### Comparing mean nearest-neighbour distance and work function across films that contain scandium

Here, 6 films that contain scandium are listed with their mean nearest-neighbour distance and work function. Each value was computed with vdW-DF2 in SIESTA 5.4.2.

```
crystal	crystal structure	film	mean nearest-neighbour distance (Å)	work function (eV)
Sc2InNi2(100)	–	7 Å, Ni at the surface	2.609	3.089
Sc2InNiCu(100)	–	7 Å, Cu at the surface	2.635	3.302
Sc2InFeNi(100)	–	7 Å, Fe at the surface	2.612	3.087
YSc(001)	–	10 Å, Sc at the surface	3.329	2.208
Sc2AlN3(001)	Immm	4.6 Å	2.134	3.242
Sc2InNiPd(100)	–	7 Å, Pd at the surface	2.701	3.415
```

The mean nearest-neighbour distance does not show a clear connection to the work function here. The mean nearest-neighbour distance ranges from 2.134 Å for Sc2AlN3(001) to 3.329 Å for YSc(001).